Crystals of space group P3m1 that contain selenium: volume per atom and formation energy

Here are 12 crystals of space group P3m1 that contain selenium, with their volume per atom and formation energy as calculated with PBEsol using VASP. Unlike the other columns, the mean atomic mass needs no calculation, since the formula alone fixes it.

| crystal | volume per atom (Å³) | formation energy (eV/atom) | mean atomic mass (u) |
|---|---|---|---|
| ZrHfVSe6 | 22.2 | -0.8106 | 88 |
| Zn6SeS5 | 19.7 | -0.7820 | 53 |
| Cd5HgSe4S2 | 27.2 | -0.5094 | 95 |
| Cd6Te3Se2S | 30.5 | -0.4502 | 104 |
| Cd4Hg2Se3S3 | 26.8 | -0.4470 | 99 |
| Zn3HgTe2SeS | 25.8 | -0.3911 | 95 |
| Zn4Hg2Te3Se3 | 27.2 | -0.3720 | 107 |
| InCuSe2 | 24.1 | -0.3495 | 84 |
| NaCu4Se3S | 18.2 | -0.3027 | 61 |
| InAgSe2 | 27.6 | -0.2954 | 95 |
| InAuSe2 | 27.5 | -0.2108 | 117 |
| Cu6Te2Se3S | 20.1 | -0.0787 | 75 |

Where the volume per atom is larger, the mean atomic mass is mostly higher too. The tendency has exceptions, among them InAgSe2 and Zn4Hg2Te3Se3. Although the volume per atom of InAgSe2 is larger, at 27.6 Å³ against 27.2 Å³, its mean atomic mass is lower: 95 u against 107 u.

For volume per atom, the 3 crystals that contain copper average 20.8 Å³, against 26.1 Å³ for the others. Cd6Te3Se2S tops the list for volume per atom with 30.5 Å³, while NaCu4Se3S comes last with 18.2 Å³. The volume per atom follows no single direction along InCuSe2 24.1 Å³, InAgSe2 27.6 Å³, InAuSe2 27.5 Å³, even though just one element moves down its group.